# Calculated minimum direct gap and volume per atom of crystals of four elements

Calculations with PBEsol+D3(BJ) in SIESTA 5.4.2 gave the minimum direct gap and volume per atom listed here for 11 crystals of four elements.

```
crystal	structure	minimum direct gap (eV)	volume per atom (Å³)
H6CNF	R3m	6.774	8.01
SrCa2P2O8	R-3m	5.403	11.34
Cs2NaBiF6	Fm-3m	5.195	18.40
MgCdH4O4	C2/m	3.027	8.39
Mg2ZnCdS4	Cm	2.442	21.95
SrAgSF	P4/nmm	1.440	17.45
BaAlSiH	P3m1	1.235	19.63
PH13C16O2	P-1	1.069	9.02
CaBiS2F	P4/nmm	0.779	20.57
HgPbTeSe	P6_3mc	0.744	33.30
AlInSbAs	P-4m2	0.186	28.09
```

Where the volume per atom was larger, the minimum direct gap was usually smaller. This did not hold for Cs2NaBiF6 and PH13C16O2. Cs2NaBiF6 had a larger volume per atom (18.40 Å³, against 9.02 Å³ for PH13C16O2), and yet its minimum direct gap was larger: 5.195 eV against 1.069 eV. The minimum direct gap ranged from 0.186 eV for AlInSbAs to 6.774 eV for H6CNF.